# Maximum gap near the Fermi level and distance to the site's neighbours of point defects in crystals that contain silicon from calculation

Collected here are the maximum gap near the Fermi level and distance to the site's neighbours of 9 point defects in crystals that contain silicon. None of the values is taken from experiment, since each was obtained in an LDA calculation with VASP.

| crystal | crystal structure | defect | max. gap near the Fermi level (eV) | mean distance to neighbours (Å) |
|---|---|---|---|---|
| SiO2 | P4_12_12 | 25% B | 5.6 | 1.447 |
| Si5GeN8 | Pm | O-doped, cell of 42 atoms | 3.9 | 1.793 |
| Si3N4 | P6_3/m | O-doped, cell of 28 atoms | 3.9 | 1.792 |
| Si3SnO8 | Cmmm | Al-doped, cell of 24 atoms | 3.7 | 1.889 |
| Hf2SiSnO8 | I-4m2 | Ge-doped, cell of 48 atoms | 3.6 | 1.729 |
| ZnSiO3 | R-3 | 25% Sn | 3.2 | 2.018 |
| SiGeO4 | P-42_1m | Sb-doped, cell of 24 atoms | 2.0 | 2.036 |
| SiC | R3m | N-doped, cell of 40 atoms | 1.4 | 1.906 |
| SiGe | zinc blende | Sb-doped, cell of 32 atoms | 0.5 | 2.622 |

Within the table, Sb-doped SiGe has the largest distance to the site's neighbours, at 2.622 Å, while SiO2 with 25% B has the smallest, at 1.447 Å. Crystals with a larger distance to the site's neighbours tend to have a smaller maximum gap near the Fermi level, although the trend is not strict. One pair that departs from this trend is O-doped Si5GeN8 and Ge-doped Hf2SiSnO8. Although the distance to the site's neighbours of O-doped Si5GeN8 is larger (1.793 Å compared with 1.729 Å), its maximum gap near the Fermi level of 3.9 eV is larger than the 3.6 eV found for Ge-doped Hf2SiSnO8. Averaged over the 3 crystals that contain germanium, the distance to the site's neighbours comes to 2.150 Å, compared with 1.797 Å for the others.